### Computed band gaps for a set of crystals of space group P2

For 15 crystals of space group P2, the band gaps were calculated with PBE using VASP 6.6.1. The results are given in the table below. These calculations were performed on structures previously relaxed with PBEsol. The mean atomic mass was not calculated but followed directly from the formula of each crystal.

```
crystal      mean atomic mass (u)  band gap (eV)
MgTiTa2O8                      47           2.82
HfSiO4                         45           4.74
TiSi3Sn2O12                    31           3.45
SiGeO4                         27           4.13
Sn2Sb                         120           0.00
YScNb2O8                       37           3.35
MgZrTa2O8                      50           3.91
GeCO4                          25           3.88
CdHgW2O8                       67           2.34
MgHfTa2O8                      58           4.01
Na6WSnO8                       36           2.66
Zr2HfSi3O12                    35           4.87
ZrTaWMoSi8                     65           0.00
TiSiO4                         23           4.03
HfTa2Si2Ge4                    99           0.00
```

In most cases, a larger band gap was accompanied by a lower mean atomic mass. The trend was broken by HfSiO4 and GeCO4: although the band gap was larger for HfSiO4 (4.74 eV) than for GeCO4 (3.88 eV), the mean atomic mass of HfSiO4 was higher, at 45 u against 25 u. Averaged over the 12 crystals that contain oxygen, the band gap was 3.68 eV, whereas the average over the rest was 0.00 eV.

Not all of the crystals considered here are known to be accessible in practice, since some exist only on paper, and calculations of this kind do not settle the question.